We calculated the band gaps of 10 crystals of space group Pm that contain silicon with HSE06. The runs were done in the unnamed code. The table shows the results. The geometries used here were relaxed with another method, PBE. Mean atomic mass is fixed by the formula. It is not an output of the calculations.

| crystal | mean atomic mass (u) | band gap (eV) |
|---|---|---|
| Si5GeN8 | 23.2 | 5.423 |
| HfSi5N8 | 30.8 | 4.160 |
| ZrSi5N8 | 24.6 | 3.860 |
| Si2Ge3SnN8 | 36.1 | 3.404 |
| Si5PbN8 | 32.8 | 2.771 |
| SiGe3Sn2N8 | 42.5 | 2.567 |
| Mg2SiSnN4 | 31.4 | 1.386 |
| Zr4Pd3PtSi4 | 82.6 | 0.000 |
| Zr4Pd3PtSi3Ge | 86.3 | 0.000 |
| Zr4Pd3PtSi2Ge2 | 90.1 | 0.000 |

Mean band gap of the 3 crystals that contain platinum: 0.000 eV. Mean band gap of the others: 3.367 eV. The band gap and the mean atomic mass tend to move in opposite directions. A larger band gap mostly goes with a lower mean atomic mass. Compare Si2Ge3SnN8 and Mg2SiSnN4. Si2Ge3SnN8 has a larger band gap, 3.404 eV against 1.386 eV. Yet its mean atomic mass is higher, 36.1 u against 31.4 u.